The table below lists the maximum atomic spin moment and gap between filled and empty levels of 20 point defects in crystals that contain titanium, all calculated with r2SCAN in the unnamed code. These calculations start from structures that had already been relaxed with PBEsol.

| crystal | crystal structure | defect | max. spin moment of an atom (μB) | gap between filled and empty levels (eV) |
|---|---|---|---|---|
| PbTiO3 | P4mm | In-doped, cell of 30 atoms | 0.183 | 0.666 |
| Zr2HfTiO8 | I-42m | Zr vacancy, cell of 23 atoms | 0.672 | 0.718 |
| HfTi3O8 | C222 | In-doped, cell of 36 atoms | 0.543 | 0.548 |
| Ti2FeCuO6 | R3 | Ti vacancy (site 1 of 2), cell of 39 atoms | 3.890 | 0.000 |
| HfTiO4 | P2/c | 25% Bi | 0.135 | 0.288 |
| ZrTiO4 | Pmma | V-doped, cell of 48 atoms | 0.781 | 0.350 |
| ZrHfTi2O8 | C222 | O vacancy (next to 2 Ti and 1 Zr), cell of 35 atoms | 0.206 | 0.000 |
| TiNiO3 | R-3 | O vacancy, cell of 39 atoms | 1.596 | 0.000 |
| SrCaTi2O6 | I-42m | Ca vacancy, cell of 39 atoms | 0.115 | 0.000 |
| K2TiF6 | P-3m1 | F interstitial, cell of 28 atoms | 0.393 | 1.050 |
| TiO2 | Pbcn | P-doped, cell of 24 atoms | 0.265 | 0.157 |
| Sc2TiSiO7 | Cm | Sc vacancy, cell of 32 atoms | 0.471 | 0.387 |
| Ti3Ag2P6TeO24 | R3 | Ti interstitial, cell of 37 atoms | 0.944 | 0.035 |
| TiC | zinc blende | Ti interstitial, cell of 55 atoms | 0.416 | 0.000 |
| SrTiO3 | P4/mmm | 25% V, +1.5% biaxial strain in the (001) plane | 0.715 | 0.113 |
| ZrTiPb2O6 | Pmm2 | Sb-doped, cell of 40 atoms | 0.162 | 0.000 |
| TiSiO4 | C2 | Ga-doped, cell of 36 atoms | 0.147 | 0.000 |
| TiSiGeSnO8 | Imm2 | N-doped, cell of 36 atoms | 0.640 | 1.843 |
| MgTiGeO5 | Amm2 | Cu-doped, cell of 48 atoms | 0.661 | 1.323 |
| Zr3Ti2Pb5O15 | Cm | Ga-doped, cell of 25 atoms | 0.152 | 0.982 |

The maximum atomic spin moment is largest for the Ti vacancy in Ti2FeCuO6, at 3.890 μB, and smallest for the Ca vacancy in SrCaTi2O6, at 0.115 μB. There is no obvious connection between the maximum atomic spin moment and the gap between filled and empty levels across these crystals.